Comparing distance to the site's neighbours and change in volume per atom across palladium-doped crystals

Each row of the table is one of 15 palladium-doped crystals. The columns hold distance to the site's neighbours and change in volume per atom, and these were computed in LAMMPS with EAM.

```
crystal,crystal structure,defect,mean distance to neighbours (Å),change in volume (%)
Au,fcc,"Pd-doped, cell of 27 atoms",2.8697,-0.510
Ag3Au,P6_3/mmc,"Pd-doped, cell of 24 atoms",2.8677,-0.451
Ag5Au,P-3m1,"Pd-doped, cell of 24 atoms",2.8663,-0.662
AgAu3,Cu3Au type,"Pd-doped, cell of 32 atoms",2.8499,-0.288
Ag3Pt,Cu3Au type,"Pd-doped, cell of 32 atoms",2.8307,0.281
Al6CuAg,Pmmm,"Pd-doped, cell of 32 atoms",2.8270,0.337
Pt,fcc,"Pd-doped, cell of 27 atoms",2.7757,-0.149
AlPt3,Cu3Au type,"Pd-doped, cell of 32 atoms",2.7719,-0.076
FeNiPt2,P4/mmm,"Pd-doped, cell of 32 atoms",2.6776,1.299
Cu3Au,Cu3Au type,"Pd-doped, cell of 32 atoms",2.6413,-0.528
Cu,fcc,"Pd-doped, cell of 27 atoms",2.5829,1.082
Al2Pt,I4/mmm,"Pd-doped, +1% biaxial strain in the (001) plane, cell of 24 atoms",2.5757,0.474
NiCu,P4/mmm,"Pd-doped, cell of 32 atoms",2.5675,1.152
FeNi,R-3m,"Pd-doped, cell of 32 atoms",2.5627,1.200
TaCo2,cubic Laves,"Pd-doped, cell of 24 atoms",2.4667,2.068
```

Compare the columns for change in volume per atom and distance to the site's neighbours. Where the change in volume per atom is larger, the distance to the site's neighbours is mostly smaller. Pd-doped Ag3Pt and Pd-doped Cu3Au go against this tendency. Pd-doped Ag3Pt has the larger change in volume per atom of the two (0.281 % and -0.528 %), but its distance to the site's neighbours of 2.8307 Å is larger than that of Pd-doped Cu3Au, which is 2.6413 Å.